# Calculated lattice parameter a and effective hole mass for crystals of space group Pc that contain sulfur

For 9 crystals of space group Pc that contain sulfur, I calculated the lattice parameter a and effective hole mass with PBEsol in GPAW 26.7.0, and the results are in the table below.

```
crystal       a (Å)  hole mass (mₑ)
GeSeS         6.160           0.500
HfTiS4        5.883           0.312
Li2ZnSnS4     6.361           0.718
Ga2Cu2SeS3    6.551           0.256
Li2MgSnSe2S2  6.564           0.620
Li2MgSnSe3S   6.646           0.570
Li2MgSnS4     6.419           0.700
HfSnS4        5.957           0.520
Li2MnSnS4     6.404           0.845
```

Looking at lattice parameter a, Li2MgSnSe3S comes out highest at 6.646 Å and HfTiS4 lowest at 5.883 Å. I can't see any clear relation between the effective hole mass and the lattice parameter a in this table. Taking the 5 crystals that contain lithium, the mean lattice parameter a is 6.479 Å, against 6.138 Å for the rest.